We consider 8 films that contain fluorine. Their mean nearest-neighbour distance and ionisation energy were computed in SIESTA at the LDA level and are listed below.

```
crystal         crystal structure                     film  mean nearest-neighbour distance (Å)  ionisation energy (eV)
BaZnAsF(100)               P4/nmm                    4.2 Å                                 2.48                    3.83
SrCdF4(11-20)                R-3m                    5.9 Å                                 2.28                    6.55
NaTlF2(11-20)                R-3m                    7.0 Å                                 2.27                    5.06
NaBiF4(11-20)                R-3m                    6.0 Å                                 2.25                    6.34
KYF4(11-20)                  R-3m                    7.9 Å                                 2.21                    7.77
Na2Li3F5(001)                   –  10 Å, Na at the surface                                 1.97                    6.44
LiF(001)                        –  10 Å, Li at the surface                                 1.94                    8.03
Mg2Zn3F10(001)                  –   8 Å, Mg at the surface                                 1.94                    7.09
```

The ionisation energy and the mean nearest-neighbour distance tend to move in opposite directions. Where the ionisation energy is higher, the mean nearest-neighbour distance is mostly smaller. Not every pair follows this. SrCdF4(11-20) has an ionisation energy of 6.55 eV, and NaBiF4(11-20) one of 6.34 eV. The mean nearest-neighbour distance of SrCdF4(11-20) is larger, however, at 2.28 Å compared with 2.25 Å.